Table of volume per atom, density of states near the Fermi level and formation energy for crystals of space group P6_3/mmc

For 8 crystals of space group P6_3/mmc, the table gives the volume per atom, density of states near the Fermi level and formation energy as calculated with PBEsol using VASP 6.6.1.

```
crystal  volume per atom (Å³)  DOS within 0.2 eV of the Fermi level (states/eV per atom)  formation energy (eV/atom)
Zr2TeC                 17.649                                                        0.2                     -1.0205
AlAu2                  16.280                                                        0.2                     -0.3028
Ti2VC2                 11.429                                                        0.5                     -0.6369
LiTlFe2                14.898                                                        0.9                      0.4340
Co3W                   11.134                                                        0.7                     -0.1362
Nb2VC                  13.898                                                        0.9                     -0.1721
TlCuI3                 31.402                                                        0.6                     -0.4045
HfNi2Sb                15.277                                                        0.7                     -0.5840
```

In most cases, a crystal with a higher density of states near the Fermi level also has a higher formation energy. Compared with AlAu2, HfNi2Sb has the higher density of states near the Fermi level (0.7 states/eV per atom against 0.2 states/eV per atom) and still the lower formation energy (-0.5840 eV/atom against -0.3028 eV/atom).